Comparison of crystals of space group R3c by calculated band gap, volume per atom and density

For 7 crystals of space group R3c, the band gap, volume per atom and density were calculated with PBE using the unnamed code, and the results are given in the table. It should be kept in mind that the mean atomic mass follows from the formula and is not a calculated result.

| crystal | band gap (eV) | volume per atom (Å³) | density (g/cm³) | mean atomic mass (u) |
|---|---|---|---|---|
| ZnSnO3 | 1.10 | 11.7 | 6.6 | 46.4 |
| GaAsSe3 | 1.14 | 25.4 | 5.0 | 76.3 |
| BiFeO3 | 2.24 | 13.0 | 8.0 | 62.6 |
| SnTeO3 | 2.45 | 17.5 | 5.6 | 58.9 |
| PbZrO3 | 3.06 | 14.8 | 7.8 | 69.3 |
| LiNbO3 | 3.54 | 10.9 | 4.5 | 29.6 |
| LiTaO3 | 3.80 | 10.8 | 7.2 | 47.2 |

A broad positive relation between volume per atom and mean atomic mass is seen: the crystals with a larger volume per atom mostly show a higher mean atomic mass. One deviation is seen for ZnSnO3 compared with LiTaO3: the volume per atom is larger for ZnSnO3 (11.7 Å³) than for LiTaO3 (10.8 Å³), whereas the mean atomic mass of ZnSnO3 (46.4 u) is lower than that of LiTaO3 (47.2 u). Values of the volume per atom range from 10.8 Å³ for LiTaO3 to 25.4 Å³ for GaAsSe3.